Band gap, electron affinity and ionisation energy for films with (010) faces

Listed here are 8 films with (010) faces with their band gap, electron affinity and ionisation energy. All values were calculated with vdW-DF2 in SIESTA 5.4.2. All calculations use structures relaxed beforehand with PBEsol.

| crystal | crystal structure | film | band gap (eV) | electron affinity (eV) | ionisation energy (eV) |
|---|---|---|---|---|---|
| CaCdS2O8(010) | Amm2 | 3.5 Å | 3.065 | 4.420 | 7.5 |
| Pb2O3(010) | Cmcm | 5.5 Å | 1.610 | 3.944 | 5.6 |
| NaLiY2Se4(010) | C2/m | 10.1 Å | 1.411 | 3.221 | 4.6 |
| GaInN2(010) | Cm | 6.7 Å | 0.890 | 4.844 | 5.7 |
| PdSeS(010) | P2_1/c | 5.7 Å | 0.575 | 4.916 | 5.5 |
| Ge3Sn(010) | P2_1/m | 4.1 Å, H-capped | 2.454 | 3.162 | 5.6 |
| KIO3(010) | P2_1/m | 6.4 Å | 3.826 | 2.838 | 6.7 |
| YTaO4(010) | P2/c | 10.8 Å | 4.099 | 3.664 | 7.8 |

Of all entries, YTaO4(010) has the largest band gap (4.099 eV) and PdSeS(010) the smallest (0.575 eV). Crystals with a higher ionisation energy mostly have a larger band gap as well. Compared with Pb2O3(010), GaInN2(010) has the higher ionisation energy (5.7 eV against 5.6 eV), but its band gap, 0.890 eV, is smaller than the 1.610 eV of Pb2O3(010). A mean band gap of 3.150 eV holds for the 4 crystals that contain oxygen, against 1.333 eV for all others. A close match in ionisation energy does not mean a close match in band gap: PdSeS(010) and Ge3Sn(010) have 5.5 eV and 5.6 eV, but 0.575 eV and 2.454 eV.